Computed distance to the site's neighbours and density of states near the Fermi level: point defects in crystals that contain nitrogen

For 13 point defects in crystals that contain nitrogen, distance to the site's neighbours and density of states near the Fermi level were calculated with r2SCAN, using the unnamed code.

| crystal | crystal structure | defect | mean distance to neighbours (Å) | DOS within 0.4 eV of the Fermi level (states/eV per atom) |
|---|---|---|---|---|
| Ta2CN | Cmc2_1 | B-doped, cell of 32 atoms | 2.2743 | 0.57 |
| VMoN2 | P-6m2 | Ta-doped, cell of 36 atoms | 2.1320 | 0.45 |
| TiN | rock salt | Lu-doped, cell of 32 atoms | 2.2075 | 0.38 |
| Zr4HfN4 | I4/m | Bi-doped, cell of 36 atoms | 2.4835 | 0.36 |
| ZrN | rock salt | 6.25% Ru | 2.2678 | 0.35 |
| Hf2TiN3 | P2_1/m | S-doped, cell of 24 atoms | 2.4367 | 0.35 |
| Hf3TiN4 | C2/m | C-doped, cell of 48 atoms | 2.2008 | 0.34 |
| W2N3 | – | S-doped, sheet, cell of 35 atoms | 2.4144 | 0.29 |
| ZrHfN2 | P-6m2 | W-doped, cell of 36 atoms | 2.2161 | 0.26 |
| MoN | P6_3/mmc | 25% Zn | 2.1842 | 0.25 |
| NbN | NiAs type | Ag-doped, cell of 36 atoms | 2.3566 | 0.24 |
| Al3AsN2 | I-4m2 | 11.1% Se, −0.75% biaxial strain in the (001) plane | 2.3950 | 0.08 |
| Ga2In2AsN3 | R3m | Zn-doped, cell of 32 atoms | 2.0835 | 0.06 |

The largest distance to the site's neighbours belongs to Bi-doped Zr4HfN4 (2.4835 Å), the smallest to Zn-doped Ga2In2AsN3 (2.0835 Å). Here the distance to the site's neighbours says little about the density of states near the Fermi level.